Films that contain indium: band gap and mean nearest-neighbour distance

This table lists 11 films that contain indium. For each one it gives the band gap and mean nearest-neighbour distance. All values were calculated with PBEsol in VASP.

| crystal | crystal structure | film | band gap (eV) | mean nearest-neighbour distance (Å) |
|---|---|---|---|---|
| SrIn2Pt(001) | Cmcm | 15.7 Å | 0.00 | 2.84 |
| Ga3In2SbAs4(100) | I-4m2 | 6.3 Å | 0.00 | 2.54 |
| InSb(100) | Imm2 | 11.2 Å | 0.00 | 3.03 |
| In2AgAsSe2(100) | I-4m2 | 4.3 Å | 0.33 | 2.54 |
| Ga2In3As2P3(010) | Imm2 | 6.1 Å | 0.00 | 2.47 |
| In2SeS(100) | Pmn2_1 | 6.1 Å | 0.67 | 2.50 |
| AlInCu3(001) | – | 10 Å, In at the surface | 0.00 | 2.48 |
| InAu(001) | – | 9 Å, Au at the surface | 0.00 | 2.77 |
| InCu2Ag2Sn(001) | – | 13 Å, In at the surface | 0.00 | 2.68 |
| Ga2In3Sb5(100) | C2 | 5.0 Å | 0.00 | 2.76 |
| GaInN2(11-20) | R-3m | 4.7 Å | 0.00 | 2.13 |

The mean nearest-neighbour distance doesn't tell you much about the band gap here. They aren't related in any clear way.